## Effective electron mass and effective hole mass for a set of crystals that contain zinc

Below are effective electron mass and effective hole mass of 7 crystals that contain zinc. They come from mBJ calculations run in VASP. Structure relaxation was done separately, with LDA. Unlike the other columns, the mean atomic mass follows from the formula and was not calculated.

| crystal | electron mass (mₑ) | mean atomic mass (u) | hole mass (mₑ) |
|---|---|---|---|
| Zn3Te2Se (P3m1) | 0.21 | 88 | 0.328 |
| MgZn2Te3 (Imm2) | 0.20 | 90 | 0.376 |
| MgZn2Se3 (Imm2) | 0.22 | 65 | 0.490 |
| MgZn2S3 (Imm2) | 0.30 | 42 | 0.653 |
| MgZn4S5 (R3m) | 0.28 | 45 | 0.685 |
| MgZn2CdO4 (P-4m2) | 0.40 | 41 | 1.159 |
| MgZnO2 (P3m1) | 0.43 | 30 | 1.496 |

The effective hole mass ranges from 0.328 mₑ for Zn3Te2Se to 1.496 mₑ for MgZnO2. The effective hole mass and the effective electron mass tend to rise together. The tendency does not hold for MgZn2Te3 and Zn3Te2Se. MgZn2Te3 has a larger effective hole mass (0.376 mₑ vs. 0.328 mₑ). Its effective electron mass is nonetheless smaller (0.20 mₑ vs. 0.21 mₑ). Each step down the group in MgZn2S3 0.653 mₑ, MgZn2Se3 0.490 mₑ, MgZn2Te3 0.376 mₑ brings a drop in the effective hole mass.